**Results for crystals of three elements: refractive index at 589 nm, elastic constant C13, elastic constant C33 and entropy at 298 K**

This table contains refractive index at 589 nm, elastic constant C13, elastic constant C33 and entropy at 298 K of 7 crystals of three elements. The values come from PBEsol calculations run in VASP.

| crystal | structure | refractive index at 589 nm | C13 (GPa) | C33 (GPa) | entropy at 298 K (J/(K·mol of atoms)) |
|---|---|---|---|---|---|
| AlAgO2 | R-3m | 2.742 | 74 | 499 | 17.73 |
| CdCN2 | R-3m | 2.332 | 82 | 265 | 21.26 |
| ZnGeO3 | R-3 | 2.193 | 102 | 264 | 17.82 |
| KNbO3 | R3m | 2.632 | 73 | 240 | 20.66 |
| Ba2SnO4 | I4/mmm | 2.216 | 73 | 205 | 27.88 |
| CdSiAs2 | I-42d | 4.663 | 54 | 87 | 33.92 |
| AlAgSe2 | I-42d | 3.083 | 54 | 73 | 37.86 |

The refractive index at 589 nm ranges from 2.193 for ZnGeO3 to 4.663 for CdSiAs2. The data show a tendency for refractive index at 589 nm to decrease as elastic constant C13 increases: entries with a higher elastic constant C13 mostly have a lower refractive index at 589 nm. Compared with Ba2SnO4, AlAgO2 has a higher elastic constant C13 (74 GPa against 73 GPa) but a higher refractive index at 589 nm (2.742 against 2.216), contrary to the tendency. Of the crystals listed, 4 contain oxygen. Their mean refractive index at 589 nm is 2.446, against 3.359 for the others.